# Crystals that contain sulfur: band gaps

For 10 crystals that contain sulfur I ran G0W0@PBEsol calculations in VASP to get the band gaps. The values are in the table. The structures are not relaxed at this level. I took them from an r2SCAN+D3(BJ) relaxation done beforehand. Unlike the other columns, the mean atomic mass is not computed but read off the formula.

```json
[
  {"crystal": "H3C4S", "structure": "P2_1/c", "mean atomic mass (u)": 10, "band gap (eV)": 4.32},
  {"crystal": "Al4Se3S", "structure": "P3m1", "mean atomic mass (u)": 47, "band gap (eV)": 2.06},
  {"crystal": "Ga2SeS", "structure": "R3m", "mean atomic mass (u)": 63, "band gap (eV)": 2.22},
  {"crystal": "Ga2SeS", "structure": "P-6m2", "mean atomic mass (u)": 63, "band gap (eV)": 2.10},
  {"crystal": "ZrSeS", "structure": "P6_3mc", "mean atomic mass (u)": 67, "band gap (eV)": 1.38},
  {"crystal": "Ga3InSe3S", "structure": "P3m1", "mean atomic mass (u)": 74, "band gap (eV)": 1.50},
  {"crystal": "In2SeS", "structure": "P-6m2", "mean atomic mass (u)": 85, "band gap (eV)": 1.15},
  {"crystal": "W2Mo2TeSe3S4", "structure": "Pm", "mean atomic mass (u)": 88, "band gap (eV)": 1.15},
  {"crystal": "In4Se3S", "structure": "P3m1", "mean atomic mass (u)": 91, "band gap (eV)": 1.07},
  {"crystal": "W4TeSe3S4", "structure": "Pm", "mean atomic mass (u)": 102, "band gap (eV)": 1.22}
]
```

The band gap of H3C4S, 4.32 eV, is the largest band gap here, while that of In4Se3S, 1.07 eV, is the smallest band gap. Where the band gap is larger, the mean atomic mass is usually lower. The rule is not strict. I note Ga2SeS (R3m) as an exception. Against Al4Se3S, it has the larger band gap (2.22 eV against 2.06 eV), while its mean atomic mass is higher (63 u against 47 u).